The table below lists shear modulus, density, longitudinal speed of sound and lattice parameter a for 6 crystals of space group P6_3mc. These are calculated values, obtained with LDA using SIESTA.

| crystal | shear modulus (GPa) | density (g/cm³) | longitudinal speed of sound (km/s) | a (Å) |
|---|---|---|---|---|
| SiC | 193.5 | 3.24 | 12.207 | 3.0711 |
| SiSn | 40.1 | 4.59 | 5.060 | 4.2137 |
| NaLi2Sb | 20.1 | 3.05 | 4.243 | 4.7401 |
| MgHgS2 | 15.4 | 5.05 | 4.038 | 4.0846 |
| CuTeCN | 12.3 | 4.00 | 3.986 | 4.2457 |
| ZnHgS2 | 21.5 | 6.24 | 3.979 | 3.9348 |

In most cases, a crystal whose longitudinal speed of sound is higher also has a shear modulus that is higher. MgHgS2 goes against this. Its longitudinal speed of sound is higher than that of ZnHgS2 (4.038 km/s against 3.979 km/s), yet its shear modulus is lower (15.4 GPa against 21.5 GPa). At the top end of the longitudinal speed of sound column sits SiC with 12.207 km/s. At the bottom end sits ZnHgS2 with 3.979 km/s.

As is usual for LDA, the volumes here are probably slightly too small and the densities slightly too high.